### Band gap, electron affinity and ionisation energy of films with (0001) faces that contain oxygen

For 8 films with (0001) faces that contain oxygen I have put together the band gap, electron affinity and ionisation energy below. None of these numbers are measured. They come from PBEsol calculations run in CP2K.

```
crystal         crystal structure                    film  band gap (eV)  electron affinity (eV)  ionisation energy (eV)
AlCoO3(0001)                  R-3                  12.9 Å            0.8                     5.1                    5.86
Si5Se2O8(0001)                  –  9 Å, Se at the surface            2.3                     4.1                    6.43
In2O3(0001)                  R-3c                  19.3 Å            1.1                     5.4                    6.46
AlGaO3(0001)                  R-3                   8.8 Å            3.7                     3.2                    6.83
Ga2O3(0001)                  R-3c                   9.0 Å            2.7                     4.4                    7.10
Si5S2O8(0001)                   –   9 Å, S at the surface            2.8                     4.3                    7.15
GeO2(0001)                 P3_221                  11.4 Å            3.3                     5.0                    8.28
SiO2(0001)                      –   9 Å, O at the surface            3.6                     4.7                    8.34
```

AlGaO3(0001) has the largest band gap in the table, at 3.7 eV. The smallest band gap belongs to AlCoO3(0001), at 0.8 eV. On the whole, the band gap goes up with the ionisation energy: where the ionisation energy is higher, the band gap is mostly larger too. The tendency does not hold for Si5S2O8(0001) and AlGaO3(0001). Although Si5S2O8(0001) has a higher ionisation energy (7.15 eV against 6.83 eV), its band gap (2.8 eV) is smaller than that of AlGaO3(0001) (3.7 eV).